We computed lattice parameter a and band gap with vdW-DF-C09 in SIESTA for 10 crystals with the zinc-blende structure, and the table gives the results. The mean atomic mass in the table is not a calculated result: it follows directly from the chemical formula.

```
crystal  mean atomic mass (u)  a (Å)  band gap (eV)
AlN                      20.5  4.397            3.2
BeSe                     44.0  5.166            3.1
SiC                      20.0  4.390            1.3
ZnTe                     96.5  6.142            1.2
InP                      72.9  5.922            0.5
TiC                      29.9  4.702            0.4
GeS                      52.3  6.063            0.0
InAs                     94.9  6.124            0.0
InSb                    118.3  6.562            0.0
InN                      64.4  5.033            0.0
```

- As a rule, crystals with a higher mean atomic mass here also have a larger lattice parameter a, though not every pair follows it.
- Look at InP and GeS to see that the rule is not strict: InP has a higher mean atomic mass (72.9 u against 52.3 u), but a smaller lattice parameter a (5.922 Å against 6.063 Å).
- In the series InN 5.033 Å, InP 5.922 Å, InAs 6.124 Å, InSb 6.562 Å, only one element changes, moving down its group, and the lattice parameter a rises at every step.
- If we split the table, the 4 crystals that contain indium average 5.910 Å in lattice parameter a, the remaining ones 5.143 Å.